I ran HSE06 calculations in the unnamed plane-wave code for 10 crystals of space group Pm, and the table gives their band gaps. For the structures, I used the result of a relaxation with r2SCAN done before these runs. Mean atomic masses are taken from the formulas and are not calculated results.

| crystal | band gap (eV) | mean atomic mass (u) |
|---|---|---|
| Si5SnAs8 | 0.0 | 61.3 |
| PdPt3Si4 | 0.0 | 100.5 |
| Zr3HfSi8 | 0.0 | 56.4 |
| HfTi2TaO8 | 0.0 | 48.6 |
| Al8FeRuOs2 | 0.0 | 62.8 |
| TaNbBi2O10 | 1.1 | 60.8 |
| TaNbAs2O10 | 1.6 | 41.7 |
| HfTi2VO8 | 2.9 | 37.8 |
| TaNbSb2O10 | 3.0 | 48.4 |
| TaNbP2O10 | 3.5 | 35.4 |

Crystals with a higher mean atomic mass mostly have a smaller band gap. Against this trend, TaNbBi2O10 has a band gap of 1.1 eV, which is larger than the 0.0 eV of HfTi2TaO8, although its mean atomic mass of 60.8 u is higher than the 48.6 u of HfTi2TaO8. For HfTi2TaO8 the band gap is 0.0 eV and for TaNbSb2O10 it is 3.0 eV, a clear difference, even though their mean atomic mass values, 48.6 u and 48.4 u, are nearly the same. The 6 crystals that contain oxygen have a mean band gap of 2.0 eV, the others a mean of 0.0 eV.